15 crystals that contain gallium, volume per atom, density and formation energy. All values calculated with PBE+D3 in GPAW.

<table>
<tr><th>crystal</th><th>structure</th><th>volume per atom (Å³)</th><th>density (g/cm³)</th><th>formation energy (eV/atom)</th></tr>
<tr><td>Li3Al2GaO6</td><td>C2/m</td><td>8.0</td><td>4.18</td><td>−2.36</td></tr>
<tr><td>GaInSeS</td><td>R3m</td><td>25.8</td><td>4.76</td><td>−0.61</td></tr>
<tr><td>GaInSeS</td><td>P-6m2</td><td>25.8</td><td>4.75</td><td>−0.59</td></tr>
<tr><td>GaCuI4</td><td>P2/m</td><td>31.6</td><td>5.62</td><td>−0.51</td></tr>
<tr><td>Al2GaAs3</td><td>I-4m2</td><td>23.3</td><td>4.14</td><td>−0.44</td></tr>
<tr><td>AlGa2In2P5</td><td>Cm</td><td>22.6</td><td>4.04</td><td>−0.40</td></tr>
<tr><td>AlGa2As3</td><td>P3m1</td><td>23.4</td><td>4.63</td><td>−0.40</td></tr>
<tr><td>Ga3InAs4</td><td>P-43m</td><td>24.8</td><td>5.23</td><td>−0.32</td></tr>
<tr><td>Ga4SbAs2P</td><td>I-42m</td><td>24.1</td><td>5.00</td><td>−0.31</td></tr>
<tr><td>Ga4SbAs2P</td><td>Pm</td><td>24.1</td><td>5.00</td><td>−0.30</td></tr>
<tr><td>Ga4SbAs3</td><td>Amm2</td><td>25.0</td><td>5.20</td><td>−0.29</td></tr>
<tr><td>Ga2SbP</td><td>P-4m2</td><td>24.8</td><td>4.88</td><td>−0.24</td></tr>
<tr><td>Ga3InSb4</td><td>P-43m</td><td>30.8</td><td>5.47</td><td>−0.15</td></tr>
<tr><td>AlGa2InSb4</td><td>Pm</td><td>30.7</td><td>5.20</td><td>−0.15</td></tr>
<tr><td>Ga4Bi2SbP</td><td>I-42m</td><td>28.3</td><td>6.22</td><td>−0.11</td></tr>
</table>

Volume per atom ranges from 8.0 Å³ for Li3Al2GaO6 to 31.6 Å³ for GaCuI4. As a tendency, density is higher in crystals whose volume per atom is larger.

One exception: GaInSeS (P-6m2), with volume per atom 25.8 Å³, has a density of 4.75 g/cm³, while Ga4SbAs2P (I-42m), with volume per atom 24.1 Å³, has 5.00 g/cm³. So GaInSeS (P-6m2) has the larger volume per atom but its density is lower. Mean atomic mass (u) over volume per atom (Å³) gives density. A factor of 1.6605 converts the result to g/cm³. Mean volume per atom: 21.6 Å³ for the 5 crystals that contain aluminium, 26.5 Å³ for the rest.